### Calculated ionisation energy and band gap of films that contain magnesium

Listed below are 12 films that contain magnesium together with their ionisation energy and band gap. These values were obtained from calculations with r2SCAN performed in the unnamed code.

| crystal | crystal structure | film | ionisation energy (eV) | band gap (eV) |
|---|---|---|---|---|
| NaMgF3(001) | Pnma | 10.7 Å | 8.404 | 6.84 |
| MgCdS2(11-20) | P3m1 | 8.1 Å | 6.594 | 3.00 |
| Mg2CdSe3(010) | Cc | 6.3 Å | 6.186 | 2.75 |
| Mg2Zn3CdO6(10-10) | P31m | 9.9 Å | 5.926 | 2.05 |
| MgAlInO4(11-20) | R3m | 8.3 Å | 5.918 | 2.43 |
| MgCdTe2(11-20) | P3m1 | 11.4 Å | 5.847 | 2.40 |
| ScAlMgO4(11-20) | R3m | 4.9 Å | 5.651 | 3.98 |
| Mg2Zn2HgSe5(100) | I-4m2 | 6.2 Å | 5.602 | 1.77 |
| CaMg2Sb2(10-11) | P-3m1 | 17.7 Å | 5.162 | 1.18 |
| MgZn4O5(100) | C2/m | 4.3 Å | 5.076 | 0.21 |
| MgSiN2(11-20) | P3m1 | 7.7 Å | 4.919 | 2.13 |
| Sr2MgSb2(010) | Cmc2_1 | 8.8 Å | 3.234 | 1.19 |

Of the crystals in the table, NaMgF3(001) had the largest band gap, at 6.84 eV, and MgZn4O5(100) the smallest, at 0.21 eV. On the whole, the band gap increased with the ionisation energy, so that crystals with a higher ionisation energy mostly had a larger band gap. An exception to this tendency was Mg2Zn3CdO6(10-10): its ionisation energy was higher than that of ScAlMgO4(11-20) (5.926 eV against 5.651 eV), yet its band gap was smaller (2.05 eV against 3.98 eV). Separating the 3 crystals that contain zinc from the others gave a mean band gap of 1.34 eV for the former and 2.88 eV for the latter.